Exercise: mean nearest-neighbour distance, elastic constant C33 and formation energy for a set of crystals of space group P3m1

For this exercise, the mean nearest-neighbour distance, elastic constant C33 and formation energy of 8 crystals of space group P3m1 were calculated with PBEsol, using the unnamed code, and collected in the table below.

| crystal | mean nearest-neighbour distance (Å) | C33 (GPa) | formation energy (eV/atom) |
|---|---|---|---|
| Zn2HgTe2Se | 2.57 | 89.41 | -0.3513 |
| Zn3Cd3Se2S4 | 2.42 | 117.37 | -0.6692 |
| Ga3SbAs2 | 2.48 | 126.32 | -0.2186 |
| Zn6Se5S | 2.41 | 128.09 | -0.6851 |
| GaInP2 | 2.41 | 159.04 | -0.2666 |
| CaMgZnO3 | 2.00 | 203.07 | -2.2284 |
| Al2In4PN5 | 2.08 | 253.78 | -0.2469 |
| HfMoSi2C4 | 1.94 | 393.81 | 0.0904 |

On the whole, the elastic constant C33 was lower where the mean nearest-neighbour distance was larger. Comparing Ga3SbAs2 with Zn3Cd3Se2S4 gave a counterexample. The mean nearest-neighbour distance of Ga3SbAs2, 2.48 Å, was larger than that of Zn3Cd3Se2S4, 2.42 Å, whereas its elastic constant C33, 126.32 GPa, was higher than the 117.37 GPa found for Zn3Cd3Se2S4.